## Results for crystals that contain oxygen: mean nearest-neighbour distance and density

The table lists the mean nearest-neighbour distance and density of 15 crystals that contain oxygen, which we calculate with SevenNet-0 in SevenNet. We take the mean atomic mass from the formula, not from the calculations.

| crystal | structure | mean atomic mass (u) | mean nearest-neighbour distance (Å) | density (g/cm³) |
|---|---|---|---|---|
| BaPb3O4 | I4mm | 103 | 2.367 | 8.00 |
| Ce2SO2 | P-3m1 | 69 | 2.483 | 6.25 |
| SrTi2PbO6 | I-42m | 49 | 2.123 | 6.53 |
| Zr2HfNb2O10 | R-3m | 47 | 2.173 | 7.14 |
| NbMoO5 | Amm2 | 38 | 1.936 | 4.49 |
| NaNbSO2 | P4/mmm | 36 | 2.257 | 3.78 |
| LaY3Al4O12 | Im-3m | 35 | 2.023 | 5.59 |
| LiFeSnO4 | I-4m2 | 35 | 2.059 | 4.99 |
| MnNi2O4 | spinel | 34 | 1.914 | 5.43 |
| TiGeO4 | P6_3 | 31 | 1.761 | 2.33 |
| BaTiB2O6 | R-3 | 30 | 1.584 | 4.03 |
| Ti2SiO6 | C2 | 24 | 1.718 | 2.24 |
| Mg7ZnO8 | P2/m | 23 | 2.123 | 3.89 |
| SiO2 | rutile | 20 | 1.775 | 4.14 |
| Li8ZrO6 | R-3 | 16 | 1.960 | 2.91 |

The mean nearest-neighbour distance is largest for Ce2SO2, at 2.483 Å, and smallest for BaTiB2O6, at 1.584 Å. As a tendency, the table pairs a higher mean atomic mass with a larger mean nearest-neighbour distance. NbMoO5 and Mg7ZnO8 go against this tendency: NbMoO5 has the higher mean atomic mass (38 u against 23 u), yet its mean nearest-neighbour distance is smaller, 1.936 Å against 2.123 Å. The tendency fails for TiGeO4 and Li8ZrO6 too. Here TiGeO4 reaches the higher mean atomic mass (31 u against 16 u), and yet the mean nearest-neighbour distance of TiGeO4 is smaller than that of Li8ZrO6, at 1.761 Å compared with 1.960 Å.